Results for crystals that contain oxygen: effective hole mass, effective electron mass and minimum direct gap

For 14 crystals that contain oxygen, the effective hole mass, effective electron mass and minimum direct gap were calculated with LDA using GPAW. The results are collected in the following table. The geometries were not optimized with the present method. They had been relaxed with r2SCAN in advance. Mean atomic masses are also listed. They follow from the formula of each crystal rather than from the calculations.

| crystal | structure | hole mass (mₑ) | electron mass (mₑ) | mean atomic mass (u) | minimum direct gap (eV) |
|---|---|---|---|---|---|
| ZnGe2O5 | P-1 | 2.7 | 0.25 | 36 | 2.1 |
| Li2SnTeO6 | R3 | 2.4 | 0.48 | 36 | 2.1 |
| Ba2ZrSnO6 | P4/mmm | 1.2 | 0.31 | 58 | 2.5 |
| HfSnO4 | P-42_1m | 1.7 | 0.40 | 60 | 2.5 |
| ZrAl2PbO6 | I-42m | 0.7 | 0.94 | 45 | 2.8 |
| LuAlGa2O6 | R3 | 2.0 | 0.32 | 44 | 3.3 |
| AlGa3O6 | R3 | 1.4 | 0.28 | 33 | 3.5 |
| Mg2TiGeO6 | Cc | 3.6 | 0.52 | 27 | 3.7 |
| Al3InO6 | R3 | 2.2 | 0.37 | 29 | 3.7 |
| BaSr2Hf3O9 | P4/mmm | 1.3 | 0.46 | 66 | 3.8 |
| YGaO3 | R3c | 2.1 | 0.46 | 41 | 3.9 |
| BiPO4 | Cmcm | 0.7 | 0.54 | 51 | 3.9 |
| BaHfAs2O8 | P-3m1 | 1.9 | 0.48 | 49 | 3.9 |
| LuAl2GaO6 | R3 | 3.0 | 0.37 | 39 | 4.0 |

The mean atomic mass and the effective hole mass show a broad tendency to run in opposite directions. Crystals with a higher mean atomic mass mostly have a smaller effective hole mass. A counterexample is provided by HfSnO4 and ZrAl2PbO6. The former has the higher mean atomic mass, 60 u as opposed to 45 u, but the larger effective hole mass, 1.7 mₑ as opposed to 0.7 mₑ.